Results for crystals of space group Cm that contain selenium: mean nearest-neighbour distance, density and lattice parameter b

The table below collects the mean nearest-neighbour distance, density and lattice parameter b of 16 crystals of space group Cm that contain selenium, all of which were calculated with PBEsol+D3(BJ) in SIESTA.

| crystal | mean nearest-neighbour distance (Å) | density (g/cm³) | b (Å) |
|---|---|---|---|
| Bi4AsTe3SeBr | 2.9846 | 7.99 | 4.26 |
| Mg2ZnCdSe4 | 2.5065 | 4.44 | 4.16 |
| Ga2SeS | 2.3763 | 4.72 | 3.65 |
| Cd4SeS3 | 2.5246 | 5.14 | 4.15 |
| Zn2HgSeS2 | 2.3436 | 6.15 | 3.91 |
| Al2SeS | 2.3546 | 3.08 | 3.61 |
| Bi4AsTe2Se2Br | 2.9308 | 7.94 | 4.21 |
| Cd2HgSeS2 | 2.5082 | 6.29 | 4.16 |
| Bi4AsTeSe3Br | 2.9159 | 7.89 | 4.18 |
| Cd2Hg6SeS7 | 2.5255 | 7.13 | 4.16 |
| In2SeS | 2.5640 | 5.34 | 3.91 |
| Cd4Te3Se | 2.7115 | 5.90 | 4.49 |
| Cd4TeSeS2 | 2.5645 | 5.48 | 4.28 |
| SnSeS | 2.6265 | 5.54 | 3.75 |
| Cd4Te2SeS | 2.6168 | 5.72 | 4.39 |
| Mg6Cd2SeS7 | 2.4557 | 3.01 | 4.07 |

In most cases, a crystal whose lattice parameter b is larger than that of another also has the larger mean nearest-neighbour distance of the two, though some pairs depart from this pattern. An exception can be seen in Mg2ZnCdSe4 compared with SnSeS, since Mg2ZnCdSe4 has a larger lattice parameter b (4.16 Å as opposed to 3.75 Å) but a smaller mean nearest-neighbour distance (2.5065 Å as opposed to 2.6265 Å). The largest mean nearest-neighbour distance in the table is found for Bi4AsTe3SeBr, namely 2.9846 Å, and the smallest for Zn2HgSeS2, namely 2.3436 Å. Each step down the group in the series Al2SeS 2.3546 Å, Ga2SeS 2.3763 Å, In2SeS 2.5640 Å brings an increase in the mean nearest-neighbour distance. Calculations like these leave open whether all of the crystals can be produced, and a number of them have so far existed only on paper.